## Values of mean nearest-neighbour distance and density in a set of crystals of space group Ibam

We calculated the mean nearest-neighbour distance and density of 8 crystals of space group Ibam with PBEsol, using the unnamed code, and list them in the following table. The mean atomic mass is not a calculated result but follows from the chemical formula.

```
crystal   mean nearest-neighbour distance (Å)  density (g/cm³)  mean atomic mass (u)
MgSiO3                                   1.69             2.37                  20.1
YB3O6                                    1.48             3.71                  21.7
ZnSiO3                                   1.69             3.36                  28.3
K2CoSe2                                  2.73             3.58                  59.0
Rb2CoSe2                                 2.78             4.30                  77.6
Mo                                       2.55            10.20                  96.0
Cs2CoSe2                                 2.85             4.80                  96.5
W                                        2.60            19.00                 183.8
```

Of all entries, Cs2CoSe2 has the largest mean nearest-neighbour distance, at 2.85 Å, and YB3O6 the smallest mean nearest-neighbour distance, at 1.48 Å. A larger mean nearest-neighbour distance mostly goes with a higher mean atomic mass, though not in every case. K2CoSe2 runs against this trend: its mean nearest-neighbour distance is larger than that of Mo (2.73 Å against 2.55 Å), yet its mean atomic mass is lower (59.0 u against 96.0 u). Mo and W nearly match in mean nearest-neighbour distance (2.55 Å, 2.60 Å) but not in mean atomic mass (96.0 u, 183.8 u). In the series K2CoSe2 2.73 Å, Rb2CoSe2 2.78 Å, Cs2CoSe2 2.85 Å, one element moves down its group, and the mean nearest-neighbour distance increases with every step.